## Calculated formation energy and elastic constant C12 in crystals of space group P4/mmm

Calculated formation energy and elastic constant C12 are given here for 14 crystals of space group P4/mmm. The method is PET-OMat-S, and the program is UPET. The mean atomic mass is not a calculated result. It follows from the formula.

```
crystal     formation energy (eV/atom)  mean atomic mass (u)  C12 (GPa)
NiRu7                             0.47                  95.8      93.64
Mn3Zn2In                          0.09                  68.4      42.48
Ni9PtRu2                          0.07                  77.1     171.54
Ni2AuSn                          -0.11                 108.3      94.87
MnSi2                            -0.11                  37.0      43.86
Ta2VMo3                          -0.13                 116.8     159.52
Ta5Mo3                           -0.16                 149.1     155.37
Ge2SeS                           -0.19                  64.1      70.35
AlFeCo2                          -0.33                  50.2      72.24
Al3Co2Ag                         -0.42                  51.1      84.52
TiNbAl2Ni4                       -0.53                  53.7      97.30
Al2NiRu                          -0.69                  53.4     124.40
Al4CuIr5                         -0.74                 113.3     159.46
ScAlN2                           -1.44                  25.0      55.24
```

The elastic constant C12 is highest for Ni9PtRu2 (171.54 GPa). It is lowest for Mn3Zn2In (42.48 GPa). A higher mean atomic mass mostly goes with a higher elastic constant C12. This is a tendency, not a strict rule.

One exception is Mn3Zn2In. Its mean atomic mass of 68.4 u exceeds the 50.2 u of AlFeCo2. Its elastic constant C12, 42.48 GPa, is nevertheless lower than the 72.24 GPa of AlFeCo2. NiRu7 and Al2NiRu form another exception. NiRu7 has the higher mean atomic mass of the two, at 95.8 u against 53.4 u. Its elastic constant C12, however, is lower than that of Al2NiRu, at 93.64 GPa against 124.40 GPa.